## Data brief: lattice parameter c and bulk modulus of crystals of space group P-42m that contain arsenic

Each row is one of 8 crystals of space group P-42m that contain arsenic. The columns give lattice parameter c and bulk modulus. Every value was calculated with GFN1-xTB, using tblite.

| crystal | c (Å) | bulk modulus (GPa) |
|---|---|---|
| Al2GaBAs4 | 5.40 | 78 |
| B4As2PN | 4.41 | 186 |
| Ga4SbAsP2 | 5.78 | 63 |
| In4AsP2N | 5.80 | 64 |
| Ga4SbAs2P | 5.84 | 59 |
| Al4SbAs2P | 5.65 | 70 |
| B4SbAs2P | 4.78 | 146 |
| Al4SbAsP2 | 5.60 | 61 |

The trend is negative. A higher bulk modulus usually comes with a smaller lattice parameter c. Not every pair fits. For In4AsP2N, the bulk modulus is 64 GPa, higher than the 61 GPa of Al4SbAsP2. Its lattice parameter c of 5.80 Å is larger than the 5.60 Å of Al4SbAsP2. Mean lattice parameter c: 4.86 Å for the 3 crystals that contain boron, 5.73 Å for all others.